### Bulk modulus, formation energy and shear modulus of crystals that contain bromine

For 8 crystals that contain bromine, the bulk modulus, formation energy and shear modulus were computed at the revPBE+D3(BJ) level in CP2K and are listed here.

```
crystal             structure  bulk modulus (GPa)  formation energy (eV/atom)  shear modulus (GPa)
Cs2Li2Br3Cl              P4mm                15.2                       -1.97                    7
CsLiBrCl               P4/nmm                15.9                       -2.01                    8
Cs2Li2BrCl3             P-4m2                16.7                       -2.05                    8
TlPbBr3      cubic perovskite                22.9                       -1.08                    9
KPbBr3       cubic perovskite                21.1                       -1.42                    9
RbPbBr3      cubic perovskite                20.6                       -1.48                    9
CsPbBr3      cubic perovskite                20.1                       -1.54                   10
SrHgPBr                  Pmm2                24.9                       -0.90                   10
```

- In most cases, the crystals with the higher formation energy also showed the higher bulk modulus.
- Cs2Li2Br3Cl and Cs2Li2BrCl3 went against the tendency. The formation energy was higher for Cs2Li2Br3Cl (-1.97 eV/atom) than for Cs2Li2BrCl3 (-2.05 eV/atom), while the bulk modulus of Cs2Li2Br3Cl (15.2 GPa) was lower than that of Cs2Li2BrCl3 (16.7 GPa).
- In the series KPbBr3 -1.42 eV/atom, RbPbBr3 -1.48 eV/atom, CsPbBr3 -1.54 eV/atom, where one element moved down its group, the formation energy decreased at every step.
- The formation energy was highest for SrHgPBr (-0.90 eV/atom) and lowest for Cs2Li2BrCl3 (-2.05 eV/atom).
- The 3 crystals that contain chlorine had a mean formation energy of -2.01 eV/atom, the others one of -1.28 eV/atom.